The following table gives the calculated maximum zone-centre phonon frequency without LO shift, lattice parameter a and minimum optical phonon frequency for each of 10 crystals with the half-Heusler structure. All values were obtained with optB88-vdW in SIESTA 5.4.2.

```
crystal  max. phonon at Γ, no LO shift (cm⁻¹)  a (Å)  min. optical phonon at Γ (cm⁻¹)
NaSrAs                                  178.2   7.18                           156.39
CoMoSi                                  314.8   5.56                           271.35
YPtBi                                   155.6   6.76                           114.62
ScRhSe                                  216.3   6.13                           158.48
YNiBi                                   181.4   6.48                           150.10
NaSrP                                   218.8   7.02                           172.63
IrMoSi                                  274.0   5.87                           238.37
RuMoSi                                  307.0   5.83                           224.34
ScRhS                                   242.8   5.95                           183.27
NaSrSb                                  146.6   7.60                           129.06
```

The lattice parameter a is largest for NaSrSb, which reaches 7.60 Å, and smallest for CoMoSi, which has 5.56 Å. In most cases, the crystals whose lattice parameter a is larger are those whose maximum zone-centre phonon frequency without LO shift is lower. One exception is NaSrP. Its lattice parameter a of 7.02 Å exceeds the 6.48 Å of YNiBi, while its maximum zone-centre phonon frequency without LO shift, at 218.8 cm⁻¹, is higher than that of YNiBi, at 181.4 cm⁻¹.